**Calculated elastic constant C12, elastic constant C33 and volume per atom of crystals of space group P4/mmm**

The following values of elastic constant C12, elastic constant C33 and volume per atom were computed for 12 crystals of space group P4/mmm. All calculations were performed with SevenNet-l3i5 in SevenNet.

| crystal | C12 (GPa) | C33 (GPa) | volume per atom (Å³) |
|---|---|---|---|
| NaEuTl2 | 20 | 34.10 | 29.88 |
| K2ReCl2F4 | 27 | 35.43 | 21.47 |
| La6ZnAlC2 | 41 | 96.41 | 28.28 |
| Mg2SnPBr3 | 29 | 106.30 | 25.66 |
| BaMnCu2 | 32 | 125.55 | 19.77 |
| RbLaHf2S6 | 34 | 167.44 | 24.45 |
| MgInHC | 8 | 211.04 | 12.76 |
| Nb3SnPb2O9 | 102 | 303.59 | 13.89 |
| NaTi2BiO6 | 114 | 307.83 | 11.86 |
| La2MgSiO6 | 122 | 311.24 | 11.32 |
| Co2Ni5Pt | 132 | 332.87 | 11.48 |
| HfTaC2 | 236 | 601.64 | 11.85 |

As a rule, though not without exceptions, the elastic constant C33 is lower for those crystals whose volume per atom is larger. Exceptions do occur. For Mg2SnPBr3, a volume per atom of 25.66 Å³ is found together with an elastic constant C33 of 106.30 GPa, and for K2ReCl2F4, a volume per atom of 21.47 Å³ together with an elastic constant C33 of 35.43 GPa. Thus Mg2SnPBr3 has the larger volume per atom, but its elastic constant C33 is higher. The largest volume per atom in the table is found for NaEuTl2, at 29.88 Å³, and the smallest volume per atom for La2MgSiO6, at 11.32 Å³. The 3 crystals that contain oxygen have a mean volume per atom of 12.36 Å³, whereas the mean for the others is 20.62 Å³. The crystals NaTi2BiO6 and HfTaC2 have nearly the same volume per atom (11.86 Å³ and 11.85 Å³), yet their values of elastic constant C33 differ clearly: 307.83 GPa against 601.64 GPa.